# Table of refractive index at 589 nm with excitons and exciton binding energy: crystals that contain strontium

Calculated with HSE06+BSE in VASP: refractive index at 589 nm with excitons and exciton binding energy of 10 crystals that contain strontium. Geometries were taken from HSE06 relaxations done before these calculations. Mean atomic masses come from the formulas, not from the calculations.

| crystal | refractive index at 589 nm, with excitons | mean atomic mass (u) | binding energy of the lowest direct exciton (eV) |
|---|---|---|---|
| SrTiO3 (I4/mcm) | 2.487 | 37 | 0.4 |
| Sr2NbAlO6 (P4/mmm) | 2.156 | 39 | 0.5 |
| SrO2 (I4/mmm) | 1.885 | 40 | 1.6 |
| SrF2 (fluorite) | 1.564 | 42 | 1.4 |
| BaSrZr2O6 (Imm2) | 2.213 | 50 | 0.5 |
| Sr2ZrHfO6 (I4/m) | 2.157 | 54 | 0.6 |
| SrWO4 (I4_1/a) | 1.938 | 56 | 1.9 |
| SrHfO3 (R-3c) | 2.062 | 63 | 0.6 |
| SrHfO3 (I4/mcm) | 2.132 | 63 | 0.5 |
| BaSrHf2O6 (Imm2) | 2.155 | 68 | 0.5 |

The table shows a tendency: a larger exciton binding energy goes mostly with a lower refractive index at 589 nm with excitons. The tendency does not always hold. For Sr2ZrHfO6, the exciton binding energy is larger than for SrHfO3 (I4/mcm) (0.6 eV against 0.5 eV), and still its refractive index at 589 nm with excitons is higher (2.157 against 2.132). SrTiO3 has the highest refractive index at 589 nm with excitons in the table, 2.487. SrF2 has the lowest, 1.564.